## Calculated Debye temperature and mean nearest-neighbour distance for crystals that contain magnesium

For 10 crystals that contain magnesium, the Debye temperature and mean nearest-neighbour distance given below were calculated with LDA using Quantum ESPRESSO.

```json
[
  {"crystal": "MgSe", "structure": "zinc blende", "elastic Debye temperature (K)": 244.8, "mean nearest-neighbour distance (Å)": 2.543},
  {"crystal": "K2Mg2SbP", "structure": "Imma", "elastic Debye temperature (K)": 274.0, "mean nearest-neighbour distance (Å)": 2.915},
  {"crystal": "Ba3MgO4", "structure": "Pm-3m", "elastic Debye temperature (K)": 356.9, "mean nearest-neighbour distance (Å)": 2.643},
  {"crystal": "LiMg", "structure": "CsCl type", "elastic Debye temperature (K)": 454.0, "mean nearest-neighbour distance (Å)": 2.905},
  {"crystal": "Mg2Ge", "structure": "antifluorite", "elastic Debye temperature (K)": 456.6, "mean nearest-neighbour distance (Å)": 2.722},
  {"crystal": "BaMg3O4", "structure": "Pm-3m", "elastic Debye temperature (K)": 545.8, "mean nearest-neighbour distance (Å)": 2.368},
  {"crystal": "Mg2Si", "structure": "antifluorite", "elastic Debye temperature (K)": 582.4, "mean nearest-neighbour distance (Å)": 2.710},
  {"crystal": "MgH2", "structure": "rutile", "elastic Debye temperature (K)": 735.2, "mean nearest-neighbour distance (Å)": 1.905},
  {"crystal": "Mg3ZnO4", "structure": "R-3m", "elastic Debye temperature (K)": 780.5, "mean nearest-neighbour distance (Å)": 2.081},
  {"crystal": "Mg3ZnO4", "structure": "Pm-3m", "elastic Debye temperature (K)": 805.5, "mean nearest-neighbour distance (Å)": 2.089}
]
```

Among these crystals, MgSe has the lowest Debye temperature, 244.8 K, while that of Mg3ZnO4 (Pm-3m) is highest, 805.5 K. The Debye temperature and the mean nearest-neighbour distance tend to move in opposite directions: a higher Debye temperature usually means a smaller mean nearest-neighbour distance. LiMg and MgSe go against this tendency: LiMg has the higher Debye temperature (454.0 K against 244.8 K), yet its mean nearest-neighbour distance, 2.905 Å, is larger than that of MgSe, 2.543 Å. Another exception is Mg2Ge compared with Ba3MgO4. Although Mg2Ge has the higher Debye temperature, 456.6 K against 356.9 K for Ba3MgO4, it has a larger mean nearest-neighbour distance: 2.722 Å against 2.643 Å.